Computed ionisation energy and effective hole mass across sheets that contain selenium

The table lists the ionisation energy and effective hole mass of 7 sheets that contain selenium. All values were calculated with rev-vdW-DF2 in Quantum ESPRESSO 7.5.

\begin{tabular}{lrrr}
\hline
crystal & form & ionisation energy (eV) & hole mass (mₑ) \\
\hline
GeSe & 2 layers & 4.720 & 1.402 \\
Ge2SeS & single layer & 4.815 & 0.302 \\
Pb2TeSe & single layer & 4.594 & 0.136 \\
PdSeO3 & 2 layers & 5.345 & 1.836 \\
MoSe2 & 2 layers & 5.377 & 1.608 \\
Ge4TeSeS2 & single layer & 4.677 & 0.390 \\
W2TeSe3 & 2 layers & 4.781 & 0.492 \\
\hline
\end{tabular}

A larger effective hole mass usually goes with a higher ionisation energy in this table. Not all pairs follow the trend. GeSe has a larger effective hole mass than Ge2SeS (1.402 mₑ vs. 0.302 mₑ). Its ionisation energy is lower, though: 4.720 eV vs. 4.815 eV.